**Results for crystals of space group Cm: bulk modulus, refractive index, static permittivity and formation energy**

Here we report calculated bulk modulus, refractive index, static permittivity and formation energy for 11 crystals of space group Cm. All values come from PBE calculations run in VASP.

| crystal | bulk modulus (GPa) | long-wavelength refractive index | static relative permittivity | formation energy (eV/atom) |
|---|---|---|---|---|
| Al2SbP | 63.2 | 3.23 | 12.4 | -0.35 |
| AlGaInP3 | 72.4 | 3.15 | 12.6 | -0.41 |
| Al3GaIn2P6 | 73.1 | 3.07 | 12.0 | -0.45 |
| Al5GaAs4P2 | 71.4 | 3.10 | 11.8 | -0.50 |
| Al4As3P | 71.0 | 3.03 | 11.3 | -0.52 |
| Al2AsP | 74.7 | 2.97 | 11.0 | -0.55 |
| Al4AsP3 | 78.7 | 2.91 | 10.7 | -0.59 |
| NaSiGeN3 | 159.0 | 2.14 | 9.4 | -0.62 |
| ZrSnPb2O6 | 115.8 | 2.41 | 60.5 | -1.95 |
| La4S5O | 62.4 | 2.50 | 20.2 | -2.38 |
| Sc2SiGeO7 | 143.7 | 1.92 | 11.8 | -2.85 |

As a rule, though not a strict one, the bulk modulus decreases as the refractive index increases. AlGaInP3 and La4S5O run against this pattern. AlGaInP3 has the higher refractive index (3.15 vs. 2.50), and still its bulk modulus, 72.4 GPa, is higher than the 62.4 GPa found for La4S5O. The bulk modulus is highest for NaSiGeN3 (159.0 GPa) and lowest for La4S5O (62.4 GPa).